The table lists the lattice parameter a and band gap of 11 crystals of space group P3m1, all calculated with r2SCAN+D4 in the unnamed code.

| crystal | a (Å) | band gap (eV) |
|---|---|---|
| MgHg3O4 | 3.4344 | 0.00 |
| Al4TeSe2S | 3.7883 | 1.07 |
| MgCdS2 | 4.0784 | 2.53 |
| Al2GaBiAs2 | 4.1509 | 0.00 |
| Zn5CdSe6 | 4.0289 | 1.50 |
| Al2GaSbAs2 | 4.1140 | 0.44 |
| NaGaO2 | 3.2003 | 0.57 |
| Mg5CdSe6 | 4.2279 | 2.42 |
| Ga3InS4 | 3.6487 | 1.79 |
| Mg3Zn2CdSe6 | 4.1432 | 1.90 |
| GaIn2Sb2As | 4.4141 | 0.00 |

For the band gap, the mean is 2.09 eV over the 4 crystals that contain cadmium and 0.55 eV over all others. Knowing the band gap of a crystal here says little about its lattice parameter a.